Computed mean nearest-neighbour distance, density and bulk modulus for crystals that contain indium

Listed here are the mean nearest-neighbour distance, density and bulk modulus of 9 crystals that contain indium. Each value was computed with PBEsol in CP2K.

\begin{tabular}{lrrr}
\hline
crystal & mean nearest-neighbour distance (Å) & density (g/cm³) & bulk modulus (GPa) \\
\hline
SrIn2 (P6/mmm) & 3.109 & 5.96 & 33 \\
Rb2InAgBr6 (Fm-3m) & 2.938 & 4.46 & 28 \\
InSe (rock salt) & 2.919 & 6.47 & 59 \\
InSb (wurtzite) & 2.845 & 5.53 & 41 \\
In2Ni3Au (P6/mmm) & 2.579 & 10.16 & 129 \\
GaIn2AsP2 (P3m1) & 2.484 & 4.85 & 65 \\
ScIn3N4 (Pm-3m) & 2.318 & 7.43 & 182 \\
InAlN2 (P4/mmm) & 2.218 & 6.45 & 206 \\
AlGaIn2O6 (R3) & 1.987 & 6.34 & 190 \\
\hline
\end{tabular}

Where the bulk modulus is higher, the mean nearest-neighbour distance is mostly smaller. Compare SrIn2 and Rb2InAgBr6. The bulk modulus is higher for SrIn2 (33 GPa) than for Rb2InAgBr6 (28 GPa). The mean nearest-neighbour distance is larger for SrIn2 (3.109 Å) than for Rb2InAgBr6 (2.938 Å). At 3.109 Å, the mean nearest-neighbour distance of SrIn2 is the largest here. The mean nearest-neighbour distance of AlGaIn2O6, 1.987 Å, is the smallest.